Calculations with LDA in VASP 6.6.1 gave the volume per atom and density listed here for 11 crystals of three elements. The mean atomic mass is not a calculated result but follows from the formula.

```
crystal         structure  volume per atom (Å³)  density (g/cm³)  mean atomic mass (u)
NbW3S8              P-6m2                17.402             7.16                 75.08
MgNbO3   cubic perovskite                12.489             4.39                 33.04
Al4As3N             Pm-3m                15.694             4.59                 43.34
CdGeBi2             P-4m2                26.657             9.39                150.75
NaTaS3   cubic perovskite                21.535             4.63                 60.02
TaNbP2             P4/mmm                15.593             8.94                 83.95
LiTaO3   cubic perovskite                11.963             6.55                 47.18
BiSbO4               Cmcm                13.405             8.15                 65.79
CdSiAs2              P3m1                23.753             5.07                 72.58
ZrNbN2             P4/mmm                10.963             8.03                 53.04
Si5GeC4               R3m                11.815             3.67                 26.11
```

The largest volume per atom in the table belongs to CdGeBi2, at 26.657 Å³, and the smallest to ZrNbN2, at 10.963 Å³. A larger volume per atom is, as a rule, accompanied by a higher mean atomic mass. MgNbO3 and ZrNbN2 go against this tendency. The volume per atom of MgNbO3 is larger (12.489 Å³ against 10.963 Å³), yet its mean atomic mass is lower: 33.04 u against 53.04 u.